# Summary of isotopically pure lattice thermal conductivity at 300 K, density and lattice parameter a for crystals of space group I4/mmm

This memo covers 16 crystals of space group I4/mmm. Their isotopically pure lattice thermal conductivity at 300 K, density and lattice parameter a were calculated with Quantum ESPRESSO 7.5 using PBEsol, and the results are tabulated below.

```
crystal  lattice thermal conductivity at 300 K, single isotopes (W/(m K))  density (g/cm³)  a (Å)
Sr2HgN2                                                                 7             6.79  3.832
Mg2ZnO3                                                                18             4.73  2.996
Cs2HgO2                                                                 1             6.02  4.377
Li2CN2                                                                 15             1.54  3.658
MgZn2O3                                                                12             5.83  3.013
K2MgF4                                                                  3             2.88  3.966
Mg2CdO3                                                                 6             5.31  3.145
MgC2                                                                   16             2.23  3.577
Rb2HgO2                                                                 2             5.60  4.117
Sr2TiO4                                                                 5             5.09  3.873
Sr2ZnN2                                                                 7             4.83  3.817
BaCu2S2                                                                 2             5.97  3.839
Sc2InN3                                                                16             5.87  3.196
Ba2ZnN2                                                                 3             5.58  4.131
Na2HgO2                                                                 5             5.99  3.407
Ca2ZnN2                                                                12             3.69  3.543
```

The highest isotopically pure lattice thermal conductivity at 300 K belongs to Mg2ZnO3 (18 W/(m K)) and the lowest to Cs2HgO2 (1 W/(m K)). Broadly, isotopically pure lattice thermal conductivity at 300 K and lattice parameter a move in opposite directions: where the isotopically pure lattice thermal conductivity at 300 K is higher, the lattice parameter a is usually smaller. Compare Li2CN2 with Mg2CdO3: isotopically pure lattice thermal conductivity at 300 K 15 W/(m K) against 6 W/(m K), lattice parameter a 3.658 Å against 3.145 Å. Here the higher isotopically pure lattice thermal conductivity at 300 K comes with a larger lattice parameter a, contrary to the tendency. Sr2HgN2 and Na2HgO2 should be flagged as well. In spite of the higher isotopically pure lattice thermal conductivity at 300 K of Sr2HgN2 (7 W/(m K), compared with 5 W/(m K) for Na2HgO2), the lattice parameter a of Sr2HgN2 is larger, at 3.832 Å against 3.407 Å.